The following table holds calculated values. It gives the band gaps for 8 crystals of space group P-1. The calculations used HSE06@PBE in GPAW. The crystal structures had been relaxed beforehand with a different method, r2SCAN. Mean atomic mass comes directly from the formula. The calculations do not produce it.

| crystal | band gap (eV) | mean atomic mass (u) |
|---|---|---|
| NaSb3H2O9 | 3.62 | 36 |
| BaGe2O5 | 3.94 | 45 |
| SrGe2O5 | 4.21 | 39 |
| Rb4GeO4 | 4.23 | 53 |
| CaGe2O5 | 4.51 | 33 |
| MgGe2O5 | 4.56 | 31 |
| LaB2ClO4 | 7.25 | 32 |
| Al2SiO5 | 7.74 | 20 |

Al2SiO5 has the largest band gap in the table, at 7.74 eV. NaSb3H2O9 has the smallest, at 3.62 eV. The table shows a tendency. The band gap mostly falls as the mean atomic mass grows. Compare Rb4GeO4 with NaSb3H2O9. The mean atomic mass is higher for Rb4GeO4 (53 u against 36 u). The band gap is larger for Rb4GeO4 (4.23 eV against 3.62 eV). This runs against the tendency. Take MgGe2O5 4.56 eV, CaGe2O5 4.51 eV, SrGe2O5 4.21 eV, BaGe2O5 3.94 eV. These crystals differ in one element only, which moves down its group. The band gap falls every time.